## Calculated mean nearest-neighbour distance, band gap and electron affinity for films with (010) faces

This table lists the mean nearest-neighbour distance, band gap and electron affinity of 7 films with (010) faces. All values were calculated with vdW-DF-cx in SIESTA.

```
crystal	crystal structure	film	mean nearest-neighbour distance (Å)	band gap (eV)	electron affinity (eV)
ZnWO4(010)	P2/c	5.8 Å	1.86	3.4	3.95
SiGeO4(010)	Cmmm	9.3 Å	1.82	1.6	5.99
CdSb(010)	Pbca	4.1 Å	2.81	1.0	3.47
TiSiO4(010)	Cmmm	9.4 Å	1.83	0.6	6.74
ZrO2(010)	P2_1/c	5.2 Å	1.99	2.4	1.30
Ta2O5(010)	Cmmm	19.5 Å	1.93	0.9	4.62
CaZnF4(010)	Cmmm	10.6 Å	2.09	4.7	3.02
```

Compare the mean nearest-neighbour distance with the electron affinity. On the whole, a larger mean nearest-neighbour distance comes with a smaller electron affinity. Take CdSb(010) and ZrO2(010). The mean nearest-neighbour distance of CdSb(010) is larger, 2.81 Å against 1.99 Å. But its electron affinity is larger, 3.47 eV against 1.30 eV. ZnWO4(010) and TiSiO4(010) have nearly the same mean nearest-neighbour distance, 1.86 Å and 1.83 Å. Their electron affinity differs clearly: 3.95 eV against 6.74 eV. TiSiO4(010) has the largest electron affinity in the table, at 6.74 eV. ZrO2(010) has the smallest electron affinity, at 1.30 eV.